Crystals that contain manganese: calculated effective electron mass, magnetocrystalline anisotropy per volume and maximum atomic spin moment

Using the unnamed code, I obtained the effective electron mass, magnetocrystalline anisotropy per volume and maximum atomic spin moment of 6 crystals that contain manganese at the PBEsol level. These calculated values are listed in the table.

```
crystal,electron mass (mₑ),"magnetic anisotropy per volume, positive for an easy axis (MJ/m³)",max. spin moment of an atom (μB)
SrMnF6 (R-3m),4.661,-0.126,2.5
BaSrMn2F12 (R-3m),4.649,-0.118,2.5
BaMnF6 (R-3m),4.292,-0.111,2.5
La2MnCdO6 (R-3),1.770,0.124,2.5
SrMnSO6 (P312),1.242,0.213,2.4
SrMnSeO6 (P312),0.798,0.138,2.4
```

The calculated magnetocrystalline anisotropy per volume is lowest for SrMnF6, with -0.126 MJ/m³, and highest for SrMnSO6, with 0.213 MJ/m³. Crystals with a higher magnetocrystalline anisotropy per volume tend to have a smaller effective electron mass, although the trend is not strict. This does not hold for SrMnSO6 and SrMnSeO6. Although SrMnSO6 has the higher magnetocrystalline anisotropy per volume (0.213 MJ/m³ against 0.138 MJ/m³), its effective electron mass (1.242 mₑ) is larger than that of SrMnSeO6 (0.798 mₑ). The mean magnetocrystalline anisotropy per volume is 0.158 MJ/m³ among the 3 crystals that contain oxygen and -0.118 MJ/m³ among those that do not.